A worked example: mean nearest-neighbour distance, density and maximum zone-centre phonon frequency without LO shift in crystals of space group F-43m

We calculated the mean nearest-neighbour distance, density and maximum zone-centre phonon frequency without LO shift of 6 crystals of space group F-43m with RPBE, running the calculations in SIESTA 5.4.2. The table gathers the results.

| crystal | mean nearest-neighbour distance (Å) | density (g/cm³) | max. phonon at Γ, no LO shift (cm⁻¹) |
|---|---|---|---|
| SiGeO4 | 1.65 | 2.288 | 1089.48 |
| Li2AgSn | 2.90 | 5.322 | 326.84 |
| HfSiO4 | 1.70 | 3.152 | 1038.88 |
| CaLiZn2 | 2.91 | 3.893 | 327.27 |
| Ni2AgSn | 2.74 | 9.065 | 195.45 |
| ZrSiO4 | 1.70 | 2.103 | 1018.09 |

For maximum zone-centre phonon frequency without LO shift, the table runs from 195.45 cm⁻¹ for Ni2AgSn up to 1089.48 cm⁻¹ for SiGeO4. As a rough rule, crystals with a higher density tend to have a lower maximum zone-centre phonon frequency without LO shift.

SiGeO4 and ZrSiO4 run against this tendency. SiGeO4 has the higher density of the two (2.288 g/cm³ and 2.103 g/cm³), while its maximum zone-centre phonon frequency without LO shift is higher (1089.48 cm⁻¹ and 1018.09 cm⁻¹). If we take only the crystals that contain oxygen, there are 3 of them, and their mean maximum zone-centre phonon frequency without LO shift is 1048.82 cm⁻¹. The remaining ones come to 283.19 cm⁻¹.